**Minimum direct gap and effective electron mass of crystals of four elements**

This table lists the minimum direct gap and effective electron mass of 14 crystals of four elements, which I calculated with LDA in VASP 6.6.1. Before these calculations, the crystal structures were relaxed with PBEsol. The mean atomic mass follows from the chemical formula alone, so it is not a computed result.

```
crystal     structure  minimum direct gap (eV)  mean atomic mass (u)  electron mass (mₑ)
MgZn3Hg2S6         Cm                     0.81                 67.83               0.128
ZnCdGe4O10       Amm2                     1.31                 39.27               0.214
ScGaHgO4          R3m                     0.96                 54.18               0.294
YScIn2N4         P2/m                     2.11                 52.44               0.334
Mg2ZrGeO6        Pmm2                     2.80                 30.85               0.395
YScAl2O6        P-3m1                     4.19                 28.38               0.426
Ba3Y2O5F2      I4/mmm                     3.55                 58.98               0.449
BaZr2PbO6        Amm2                     3.70                 62.30               0.607
ZnH4SN2          P2_1                     2.96                 16.19               0.621
La3YSc4O12      Im-3m                     2.59                 43.87               0.621
BaCaZr2O6        Amm2                     3.61                 45.59               0.761
Cu2WSnO6          R-3                     0.74                 52.56               0.910
ZnCdW2O8           P2                     2.89                 56.12               1.789
ScAl3B2N6          Cm                     1.47                 19.30               1.989
```

The minimum direct gap and the effective electron mass appear unrelated in this set of crystals. The mean minimum direct gap comes to 3.62 eV over the 3 crystals that contain barium, and to 2.08 eV over all others.